**Crystals of space group Pm-3m that contain iodine and their transverse speed of sound, bulk modulus and lattice parameter a**

Calculated values of transverse speed of sound, bulk modulus and lattice parameter a are reported here for 10 crystals of space group Pm-3m that contain iodine. They were obtained with UPET 0.3.1 at the PET-OMAD-S level.

\begin{tabular}{lrrr}
\hline
crystal & transverse speed of sound (km/s) & bulk modulus (GPa) & a (Å) \\
\hline
K4H3I & 2.251 & 15 & 6.33 \\
K4HI3 & 1.562 & 13 & 6.85 \\
Li4H3I & 2.759 & 31 & 5.01 \\
Cs3NaI4 & 1.107 & 11 & 7.44 \\
Rb4IBr3 & 1.365 & 13 & 6.98 \\
Rb4I3Br & 1.210 & 10 & 7.20 \\
Na4ICl3 & 2.177 & 22 & 5.87 \\
CsRb3I4 & 1.099 & 9 & 7.39 \\
Cs3KI4 & 1.048 & 9 & 7.52 \\
CsNa3I4 & 1.333 & 13 & 6.91 \\
\hline
\end{tabular}

- Crystals with a larger lattice parameter a generally have a lower transverse speed of sound, although the trend is not without exceptions.
- K4H3I and Na4ICl3 provide a counterexample. The lattice parameter a of K4H3I is larger (6.33 Å against 5.87 Å), but the transverse speed of sound of K4H3I is higher (2.251 km/s against 2.177 km/s).
- The 3 crystals that contain hydrogen have a mean transverse speed of sound of 2.191 km/s, compared with 1.334 km/s for the remainder.
- The transverse speed of sound ranges from 1.048 km/s for Cs3KI4 to 2.759 km/s for Li4H3I.